We ran LDA calculations in CP2K 2026.2 for 7 point defects in crystals that contain bismuth, and the table shows the resulting gap between filled and empty levels and maximum atomic spin moment. The geometries going into these calculations come from a prior relaxation with PBEsol.

| crystal | crystal structure | defect | gap between filled and empty levels (eV) | max. spin moment of an atom (μB) |
|---|---|---|---|---|
| LaFeBi2O6 | R3 | Mg-doped, cell of 40 atoms | 0.000 | 4.06 |
| AlFeBi2O6 | R3 | Ge-doped, cell of 40 atoms | 0.149 | 4.06 |
| NaBiS2 | R-3m | Na-on-Bi antisite, cell of 28 atoms | 0.000 | 0.00 |
| AlBiO3 | R3c | Pb-doped, cell of 40 atoms | 0.000 | 0.24 |
| ScGaBi2O6 | R3 | Pb-doped, cell of 40 atoms | 0.197 | 0.27 |
| ScFeBi2O6 | R3 | Fe-on-Bi antisite (site 2 of 2), cell of 30 atoms | 0.536 | 4.11 |
| Ge2BiSbTe5 | Cm | F interstitial, cell of 37 atoms | 0.000 | 0.19 |

As a rule of thumb for this set, the larger the gap between filled and empty levels, the larger the maximum atomic spin moment, with some exceptions. One exception is Pb-doped ScGaBi2O6. Its gap between filled and empty levels is larger than that of Mg-doped LaFeBi2O6 (0.197 eV against 0.000 eV), yet its maximum atomic spin moment is smaller (0.27 μB against 4.06 μB). The maximum atomic spin moment spans from 0.00 μB for the Na-on-Bi antisite in NaBiS2 up to 4.11 μB for the Fe-on-Bi antisite in ScFeBi2O6. The 3 crystals that contain iron have a mean maximum atomic spin moment of 4.08 μB. The others average 0.17 μB.